**Band gap, lattice parameter a and density of crystals of space group I-42d**

This entry holds the band gap, lattice parameter a and density of 8 crystals of space group I-42d, as calculated with HISS in the unnamed plane-wave code. The mean atomic mass is not a calculated result. It follows directly from the formula.

```
crystal  band gap (eV)   a (Å)  mean atomic mass (u)  density (g/cm³)
SiSnP2            0.00  6.5536                 52.19             4.06
MgGeSb2           1.35  6.4005                 85.11             4.57
GaAgSe2           1.93  6.0081                 83.88             5.63
LiGaSe2           3.70  5.8481                 58.65             4.23
CdGeP2            2.25  5.7272                 61.75             4.64
ZnPbP2            0.99  5.7118                 83.63             5.92
AlCuS2            3.70  5.3283                 38.66             3.46
SiO2              8.55  5.0403                 20.03             2.15
```

On the whole, the band gap falls as the lattice parameter a rises: where the lattice parameter a is larger, the band gap is mostly smaller. For GaAgSe2 and ZnPbP2 the order is different: GaAgSe2 has the larger lattice parameter a (6.0081 Å versus 5.7118 Å), while its band gap (1.93 eV) is larger than that of ZnPbP2 (0.99 eV). Taking the 3 crystals that contain phosphorus separately, their mean band gap comes to 1.08 eV, while the others average 3.85 eV.